Crystals of space group P4/mmm: calculated volumes per atom

The table lists the volumes per atom of 9 crystals of space group P4/mmm, calculated with AM05 in VASP. No calculation is needed for the mean atomic mass, which is determined by the formula.

| crystal | mean atomic mass (u) | volume per atom (Å³) |
|---|---|---|
| Ba2HfTiO6 | 60 | 13.5 |
| NaBiTe2 | 122 | 31.2 |
| NaBiSe2 | 97 | 25.6 |
| NbSnPb2O6 | 72 | 13.6 |
| HfTaC2 | 96 | 11.5 |
| TaAlIr2 | 148 | 14.4 |
| Ti2CN | 30 | 9.5 |
| ZrHfCN | 74 | 12.0 |
| Y3Zn2Pd | 84 | 21.5 |

In terms of volume per atom, NaBiTe2 comes top with 31.2 Å³ and Ti2CN bottom with 9.5 Å³. As a rule, though not always, a larger volume per atom comes with a higher mean atomic mass. The tendency does not hold for NbSnPb2O6 and HfTaC2. Although NbSnPb2O6 has a larger volume per atom (13.6 Å³, against 11.5 Å³ for HfTaC2), its mean atomic mass of 72 u is lower than the 96 u of HfTaC2. The same departure is seen for NaBiSe2 relative to TaAlIr2, where NaBiSe2 has the larger volume per atom (25.6 Å³ against 14.4 Å³) and yet a mean atomic mass that is lower (97 u versus 148 u). The 3 crystals that contain carbon have a mean volume per atom of 11.0 Å³. For the remainder the mean is 20.0 Å³.